Using RPBE within VASP, we calculated the volume per atom and density of 10 crystals that contain carbon. The results are collected in the table.

```
crystal   structure  volume per atom (Å³)  density (g/cm³)
Y2CN           R-3m                15.941             5.31
Si6SnC        P-42m                19.331             3.21
SiC       NiAs type                 8.580             3.88
LuYIr6C4     P6/mmm                13.310            15.23
Ti2GeC     P6_3/mmc                13.751             5.45
HfTaC2        P-6m2                11.981            13.29
TaMoC2         R-3m                10.960            11.40
SiC          P6_3mc                10.632             3.13
ScZnTlC2      P-4m2                18.360             6.13
SnC          P6_3mc                16.850             6.44
```

For the crystals listed, the density shows no evident dependence on the volume per atom. In units of g/cm³, the density is 1.6605 times the mean atomic mass in u divided by the volume per atom in Å³.